# Calculated mean nearest-neighbour distance and effective electron mass for single layers

Listed here are 6 single layers together with their mean nearest-neighbour distance and effective electron mass, each obtained from a PBE calculation in GPAW.

| crystal | mean nearest-neighbour distance (Å) | electron mass (mₑ) |
|---|---|---|
| BiSb3Te4Se2 | 2.996 | 0.099 |
| GeSb2Te4 | 3.000 | 0.094 |
| AlPN2 | 1.724 | 0.302 |
| Sb4Se5S | 2.611 | 0.219 |
| PI3 | 2.805 | 0.446 |
| In8Te4Se3S | 2.742 | 0.188 |

Of the crystals in the table, GeSb2Te4 has the largest mean nearest-neighbour distance, at 3.000 Å, and AlPN2 has the smallest, at 1.724 Å. On the whole, the effective electron mass runs against the mean nearest-neighbour distance. Where the mean nearest-neighbour distance is larger, the effective electron mass is usually smaller. Not every pair follows it, however. For PI3 the mean nearest-neighbour distance is 2.805 Å and for Sb4Se5S it is 2.611 Å, so PI3 has the larger mean nearest-neighbour distance, but its effective electron mass of 0.446 mₑ is larger than the 0.219 mₑ found for Sb4Se5S.